## Crystals of space group P4/mmm that contain cobalt: net spin moment per atom and Poisson's ratio

This table lists 18 crystals of space group P4/mmm that contain cobalt. For each one it gives the net spin moment per atom and Poisson's ratio. All values were calculated with PBEsol in VASP.

```
crystal   net moment per atom (μB)  Poisson's ratio
FeCoO2                       1.732            0.461
CdCoO2                       0.750            0.394
Ga2CoIr                      0.079            0.370
Mn2CoAu                      2.212            0.334
V2MnCo                       0.393            0.327
AlCo2Ag                      0.513            0.327
AlFe3Co2                     1.645            0.327
Ti3Co                        0.063            0.327
Co2AuSn                      0.302            0.319
Co3Cu                        1.166            0.317
Co2NiSn                      0.528            0.313
Co2NiAg                      0.996            0.313
Co5Pd                        1.418            0.306
NbAlCo2                      0.350            0.295
Mn2CoNi                      2.163            0.294
Sc2AlCo                      0.134            0.282
Mn2Al3Co                     0.751            0.237
Ti2Al5Co                     0.111            0.233
```

- The Poisson's ratio runs from 0.233 for Ti2Al5Co up to 0.461 for FeCoO2.
- The Poisson's ratio doesn't tell you much about the net spin moment per atom here. They aren't related in any clear way.
- There are 6 crystals here that contain aluminium. On average their Poisson's ratio is 0.283, against 0.340 for the remaining ones.
- Compare Co2AuSn and Co3Cu. The Poisson's ratio is almost the same, 0.319 and 0.317. The net spin moment per atom isn't: 0.302 μB against 1.166 μB.